Computed distance to the site's neighbours and change in volume per atom, gold-doped crystals

Below are the distance to the site's neighbours and change in volume per atom for 12 gold-doped crystals. All values are my own calculations, done with MACE-MPA-0+D3(BJ) in MACE 0.3.16.

| crystal | crystal structure | defect | mean distance to neighbours (Å) | change in volume (%) |
|---|---|---|---|---|
| ZnN2O6 | Pa-3 | Au-doped, cell of 36 atoms | 2.3744 | 3.36 |
| Y2NiPdBi2 | R3m | Au-doped, cell of 24 atoms | 2.9207 | 2.13 |
| Cd2HgS3 | I-4m2 | Au-doped, cell of 30 atoms | 2.4839 | -0.86 |
| HgO | Pnma | Au-doped, cell of 32 atoms | 2.0318 | -1.65 |
| Mg2Ge | antifluorite | Au-doped, cell of 24 atoms | 2.7497 | -0.51 |
| Cd2Hg2I5Cl3 | Pmm2 | Au-doped, cell of 24 atoms | 2.7462 | -2.51 |
| ScPdSb | Imm2 | Au-doped, +0.75% biaxial strain in the (110) plane, cell of 24 atoms | 2.7812 | 0.59 |
| Zn5Te4Se | R3m | Au-doped, cell of 40 atoms | 2.7056 | 0.67 |
| ZnO | wurtzite | Au-doped, cell of 36 atoms | 2.3184 | 1.68 |
| MgZnCd2Te4 | I-4 | Au-doped, cell of 32 atoms | 2.7576 | -0.20 |
| Cu2ZnSnSe4 | I-42m | Au-doped, cell of 32 atoms | 2.5711 | 1.47 |
| WS2 | P6_3/mmc | Au-doped, cell of 24 atoms | 2.5134 | 2.37 |

Set side by side, the changes in volume per atom and distances to the site's neighbours of these crystals show no clear pattern. I split the table: the 3 crystals that contain mercury average -1.67 % in change in volume per atom, the remaining ones 1.28 %.